**Table of Young's modulus, mean nearest-neighbour distance, longitudinal speed of sound and transverse speed of sound for crystals of space group P2**

For 17 crystals of space group P2, I calculated the Young's modulus, mean nearest-neighbour distance, longitudinal speed of sound and transverse speed of sound with PET-OMAD-S in UPET, and the results are in the table below.

```
crystal       Young's modulus (GPa)  mean nearest-neighbour distance (Å)  longitudinal speed of sound (km/s)  transverse speed of sound (km/s)
Sc6AlInN8                     337.1                                 2.18                               8.853                              5.28
TiVWSi6                       309.4                                 2.50                               7.393                              4.51
Ta3Mo3C4N2                    502.5                                 2.19                               7.028                              4.13
ZrTaNbSi6                     262.8                                 2.58                               6.715                              4.05
Ta3Mo3C5N                     463.6                                 2.19                               6.851                              3.97
TaAl2SbO8                     268.6                                 1.90                               7.204                              3.96
TaVAl2O8                      225.1                                 1.84                               7.426                              3.78
Zr3WSi5Ge3                    230.6                                 2.64                               6.090                              3.65
TaAl2BiO8                     225.3                                 1.91                               6.296                              3.39
LiAlW2O8                      166.6                                 1.86                               5.637                              2.99
Mg5ZnSeS5                      48.8                                 2.41                               5.544                              2.62
CaZnW2O8                       80.5                                 1.89                               4.689                              2.04
Zn2Cd2TeSe2S                   53.1                                 2.47                               3.866                              1.91
CdHgW2O8                       76.1                                 1.91                               4.208                              1.77
ZnHg5SeS5                      46.5                                 2.46                               3.339                              1.52
CuAu3Sn2Sb2                    64.0                                 2.73                               3.336                              1.46
In7Cu2Ag2Au                    27.1                                 2.78                               3.004                              1.01
```

Broadly speaking, a crystal with a higher Young's modulus also has a higher transverse speed of sound, but the pattern is not strict. Against this, CdHgW2O8 has a higher Young's modulus than Mg5ZnSeS5 (76.1 GPa against 48.8 GPa), while its transverse speed of sound is lower: 1.77 km/s against 2.62 km/s. Another case is Ta3Mo3C4N2, which has a higher Young's modulus than Sc6AlInN8 (502.5 GPa vs. 337.1 GPa) and still ends up with a lower transverse speed of sound: 4.13 km/s, compared with 5.28 km/s for Sc6AlInN8. Ta3Mo3C4N2 has the highest Young's modulus in the table, at 502.5 GPa, and In7Cu2Ag2Au the lowest, at 27.1 GPa. Taking the 3 crystals that contain nitrogen, the mean Young's modulus is 434.4 GPa, against 148.9 GPa for the rest.